For 14 crystals that contain arsenic I calculated the mean nearest-neighbour distance and density with PBEsol, using VASP 6.6.1, and collected the results below. One caveat: these calculations say nothing about whether every crystal here can be made, and some are known only on paper.

```
crystal	mean nearest-neighbour distance (Å)	density (g/cm³)
W2As3 (C2/m)	2.517	11.507
AlIn2AsN2 (I-4m2)	2.149	5.932
Al2BiAs (R3m)	2.539	5.162
LiAsCl6 (R-3)	2.312	2.764
Al5SbAs2P2 (R3m)	2.432	3.372
Al6AsN5 (Cm)	1.932	3.538
AgBiAsI (Pmc2_1)	2.672	7.364
AlGa2SbAs2 (Cm)	2.483	4.914
Al8As5P3 (P2)	2.405	3.230
AlGaIn2AsP3 (Cm)	2.433	4.397
ZrAlTlAs2 (P-4m2)	2.736	5.970
GaAlAs2 (Pmc2_1)	2.451	4.488
Ga2BiAs (R3m)	2.529	6.497
Ga4Ag2As2SeS3 (C2)	2.383	5.126
```

The largest mean nearest-neighbour distance belongs to ZrAlTlAs2 (2.736 Å), the smallest to Al6AsN5 (1.932 Å). Mean nearest-neighbour distance and density tend to move together here. The crystals with a larger mean nearest-neighbour distance mostly show a higher density. This does not hold for AlGaIn2AsP3 and AlIn2AsN2, though: the mean nearest-neighbour distance of AlGaIn2AsP3 is larger (2.433 Å compared with 2.149 Å), yet its density is lower than that of AlIn2AsN2 (4.397 g/cm³ compared with 5.932 g/cm³). ZrAlTlAs2 and W2As3 are another exception: ZrAlTlAs2 has the larger mean nearest-neighbour distance (2.736 Å against 2.517 Å), yet its density is lower (5.970 g/cm³ against 11.507 g/cm³). A similar mean nearest-neighbour distance doesn't mean a similar density. W2As3 has 2.517 Å and Ga2BiAs has 2.529 Å, but their density comes out at 11.507 g/cm³ and 6.497 g/cm³.